The table below collects the density and lattice parameter a for 7 crystals with the rock-salt structure that contain chlorine, computed with PET-OMat-S in UPET. As for the mean atomic mass, that's read straight off the formula rather than computed.

```json
[
  {"crystal": "LiCl", "density (g/cm³)": 2.1, "mean atomic mass (u)": 21.20, "a (Å)": 5.143},
  {"crystal": "NaCl", "density (g/cm³)": 2.1, "mean atomic mass (u)": 29.22, "a (Å)": 5.695},
  {"crystal": "KCl", "density (g/cm³)": 1.9, "mean atomic mass (u)": 37.27, "a (Å)": 6.386},
  {"crystal": "VCl", "density (g/cm³)": 3.9, "mean atomic mass (u)": 43.20, "a (Å)": 5.277},
  {"crystal": "RbCl", "density (g/cm³)": 2.7, "mean atomic mass (u)": 60.46, "a (Å)": 6.703},
  {"crystal": "InCl", "density (g/cm³)": 3.7, "mean atomic mass (u)": 75.13, "a (Å)": 6.466},
  {"crystal": "CsCl", "density (g/cm³)": 3.1, "mean atomic mass (u)": 84.18, "a (Å)": 7.081}
]
```

There's a trend here: go to a larger lattice parameter a and the mean atomic mass tends to be higher too. One exception is NaCl against VCl: NaCl has the larger lattice parameter a (5.695 Å against 5.277 Å), yet its mean atomic mass is lower, 29.22 u against 43.20 u.